Calculated density and net spin moment per atom for crystals of space group I4/mmm that contain arsenic

This section reports calculated values of the density and net spin moment per atom for 10 crystals of space group I4/mmm that contain arsenic. All calculations were carried out in VASP 6.6.1 at the PBEsol level.

```
crystal      density (g/cm³)  net moment per atom (μB)
CeNi2As2                8.43                       0.1
Ce2AsO2                 7.22                       0.2
CaCo2As2                6.48                       0.2
KFe2As2                 5.30                       0.3
RbFe2As2                5.82                       0.3
CsFe2As2                6.28                       0.3
Ba2Mn3As2O2             6.61                       0.8
EuCo2As2                8.71                       1.6
Ca2Eu2As2O              5.73                       2.0
Gd2AsO2                 7.68                       2.8
```

Knowledge of the density of a crystal in this table gives little indication of its net spin moment per atom.